For 11 crystals that contain potassium, band gap and Debye temperature were computed at the PBEsol level with VASP, as listed below. Mean atomic mass needs no calculation. The formula fixes it.

| crystal | structure | band gap (eV) | mean atomic mass (u) | elastic Debye temperature (K) |
|---|---|---|---|---|
| KMnCuS2 | I-4m2 | 0.16 | 44 | 283 |
| Rb2K2Br2O | I4/mmm | 0.95 | 61 | 170 |
| KLiS | P4/nmm | 3.14 | 26 | 365 |
| K2TaAsO6 | Fm-3m | 1.94 | 43 | 690 |
| K2AgP | Cmcm | 1.14 | 54 | 217 |
| K3Ag | Cu3Au type | 0.00 | 56 | 125 |
| KMnAgS2 | I-4m2 | 0.66 | 53 | 217 |
| KCuS2 | Cmcm | 0.75 | 42 | 194 |
| CsKSe | half-Heusler | 1.83 | 84 | 122 |
| KI | CsCl type | 3.29 | 83 | 140 |
| K2Li2TeS | Imma | 2.60 | 42 | 251 |

The Debye temperature and the mean atomic mass tend to move in opposite directions across the table. The trend breaks for KMnCuS2 and KCuS2. Although the Debye temperature of KMnCuS2 is higher, at 283 K against 194 K, its mean atomic mass of 44 u is higher than the 42 u of KCuS2. The Debye temperature is highest for K2TaAsO6 at 690 K and lowest for CsKSe at 122 K.